# Table of net spin moment per atom and formation energy for crystals of space group Amm2

For 18 crystals of space group Amm2, the table gives the net spin moment per atom and formation energy. The values come from calculations with PBE+U, carried out in VASP.

<table>
<tr><th>crystal</th><th>net moment per atom (μB)</th><th>formation energy (eV/atom)</th></tr>
<tr><td>Gd2Zr3Ge3</td><td>1.858</td><td>−0.734</td></tr>
<tr><td>Eu2Fe4AsP3</td><td>1.389</td><td>−0.787</td></tr>
<tr><td>Mn2CoO5</td><td>0.750</td><td>−1.668</td></tr>
<tr><td>LaGdW2N6</td><td>0.700</td><td>−1.197</td></tr>
<tr><td>V3NiO6F2</td><td>0.417</td><td>−2.397</td></tr>
<tr><td>Sr6V3FeO14</td><td>0.292</td><td>−2.871</td></tr>
<tr><td>KCoF4</td><td>0.222</td><td>−2.523</td></tr>
<tr><td>Rb4FeCu3F12</td><td>0.201</td><td>−2.479</td></tr>
<tr><td>K4ZnFe3F12</td><td>0.200</td><td>−2.812</td></tr>
<tr><td>Rb4MnCu3F12</td><td>0.181</td><td>−2.516</td></tr>
<tr><td>CdNi7O8</td><td>0.125</td><td>−1.082</td></tr>
<tr><td>Ca3LaCr2O8</td><td>0.071</td><td>−3.002</td></tr>
<tr><td>KV6O15F</td><td>0.002</td><td>−2.225</td></tr>
<tr><td>CaV2PbO6</td><td>0.000</td><td>−2.514</td></tr>
<tr><td>Ba4EuGa5Pb</td><td>0.000</td><td>−0.496</td></tr>
<tr><td>BaNb5VO16</td><td>0.000</td><td>−2.923</td></tr>
<tr><td>LiV6O15F</td><td>0.000</td><td>−2.231</td></tr>
<tr><td>NaV6O15F</td><td>0.000</td><td>−2.223</td></tr>
</table>

Sorting the crystals by formation energy leaves their net spin moments per atom without a recognizable pattern.